The table gives maximum atomic spin moment, formation energy and volume per atom for 10 crystals that contain oxygen, calculated with PBE+U in VASP.

```
crystal      structure  max. spin moment of an atom (μB)  formation energy (eV/atom)  volume per atom (Å³)
Ca2VMnO6        I4/mmm                              3.71                      -2.673                 11.45
Cr4Pb2O9F2        C2/m                              2.46                      -2.012                 12.21
V3CrCuO10         C2/m                              2.46                      -2.035                 12.42
MnSbO3F         P2_1/c                              4.60                      -2.122                 13.09
MnGa4O7           Cmcm                              4.64                      -2.206                 13.27
CaFe2B2O7         R-3c                              4.21                      -2.515                 14.60
SrV2Si2O8          P-3                              1.88                      -2.985                 15.35
CsMn3As5O19         Cm                              3.21                      -1.692                 15.66
Rb2CoAs2O7     P-42_1m                              2.71                      -1.878                 18.30
K4CoGe2O7          P-1                              2.67                      -1.959                 18.96
```

The maximum atomic spin moment is largest for MnGa4O7 and smallest for SrV2Si2O8. The table shows no clear tendency connecting volume per atom with maximum atomic spin moment. Split by whether they contain manganese, the crystals give mean maximum atomic spin moments of 4.04 μB for the 4 that do and 2.73 μB for the others.